### Elastic constant C12 and volume per atom of crystals with the zinc-blende structure

Below are elastic constant C12 and volume per atom of 9 crystals with the zinc-blende structure. All values were calculated in VASP with RPBE.

| crystal | C12 (GPa) | volume per atom (Å³) |
|---|---|---|
| GaP | 46.9 | 21.4 |
| SiGe | 42.3 | 22.6 |
| SnC | 77.5 | 16.8 |
| InSb | 24.1 | 37.9 |
| InP | 40.6 | 27.2 |
| AlP | 57.4 | 21.2 |
| TaGe | 79.3 | 25.7 |
| SiC | 120.9 | 10.6 |
| GaAs | 32.8 | 24.5 |

On the whole, the elastic constant C12 is lower where the volume per atom is larger. TaGe is an exception: its volume per atom is larger than that of GaP (25.7 Å³ against 21.4 Å³), yet its elastic constant C12 is higher (79.3 GPa against 46.9 GPa). The volume per atom ranges from 10.6 Å³ for SiC to 37.9 Å³ for InSb. With only one element changing down its group, the volume per atom increases throughout: AlP 21.2 Å³, GaP 21.4 Å³, InP 27.2 Å³.